Here are 6 films that contain nitrogen with their band gap and ionisation energy, all calculated with PBEsol+D3 in SIESTA. I relaxed the crystal structures beforehand with PBE, a different method from the one behind these values.

```
crystal         crystal structure    film  band gap (eV)  ionisation energy (eV)
AlN(110)              zinc blende   9.3 Å          2.591                    5.72
Si3N4(0001)                P6_3/m   5.9 Å          2.138                    6.10
AlGa5N6(10-10)               P31m  14.4 Å          1.988                    5.88
InAlN2(11-20)                P3m1   8.3 Å          0.979                    5.23
InN(11-20)               wurtzite   5.4 Å          0.369                    5.13
Sn3N4(0001)                P6_3/m   6.9 Å          0.190                    5.69
```

The ionisation energy ranges from 5.13 eV for InN(11-20) up to 6.10 eV for Si3N4(0001). As a rule, though not a strict one, a crystal with a larger band gap also has a higher ionisation energy. AlN(110) and Si3N4(0001) go against this: AlN(110) has the larger band gap (2.591 eV against 2.138 eV), yet its ionisation energy is lower, 5.72 eV against 6.10 eV.